**Log entry: surface energy, mean nearest-neighbour distance and band gap of films with (110) faces that contain oxygen**

This entry collects 10 films with (110) faces that contain oxygen. For each one I list the surface energy, mean nearest-neighbour distance and band gap, calculated in VASP 6.6.1 at the PBEsol level.

| crystal | crystal structure | film | surface energy (J/m²) | mean nearest-neighbour distance (Å) | band gap (eV) |
|---|---|---|---|---|---|
| SnSiO4(110) | C222_1 | 10.2 Å | 0.5 | 1.70 | 2.5 |
| Sc2Si2O7(110) | C2/m | 15.2 Å | 1.0 | 1.71 | 4.1 |
| ZrSiO4(110) | I4_1/amd | 7.0 Å | 1.3 | 1.73 | 4.2 |
| Li2GeO3(110) | Cmc2_1 | 14.3 Å | 0.9 | 1.79 | 3.4 |
| ZnCuO2(110) | Pmma | 5.9 Å | 0.4 | 1.87 | 0.0 |
| TaNO(110) | C2/m | 11.1 Å | 0.9 | 1.91 | 2.1 |
| RhO2(110) | rutile | 6.3 Å | 1.4 | 1.93 | 0.0 |
| HfTi2N2O(110) | I4mm | 4.3 Å | 1.4 | 2.10 | 0.0 |
| LaO(110) | rock salt | 9.0 Å | 1.5 | 2.46 | 0.0 |
| BaSrO2(110) | P4/mmm | 8.0 Å | 0.4 | 2.57 | 1.9 |

Crystals with a larger mean nearest-neighbour distance mostly have a smaller band gap, though not in every case. One exception is BaSrO2(110): its mean nearest-neighbour distance is larger than that of ZnCuO2(110) (2.57 Å against 1.87 Å), yet its band gap is larger (1.9 eV against 0.0 eV). Similar mean nearest-neighbour distance, different band gap: TaNO(110) has 1.91 Å and 2.1 eV, RhO2(110) has 1.93 Å and 0.0 eV. Averaged over the 3 crystals that contain silicon, the band gap is 3.6 eV. For the rest it is 1.1 eV.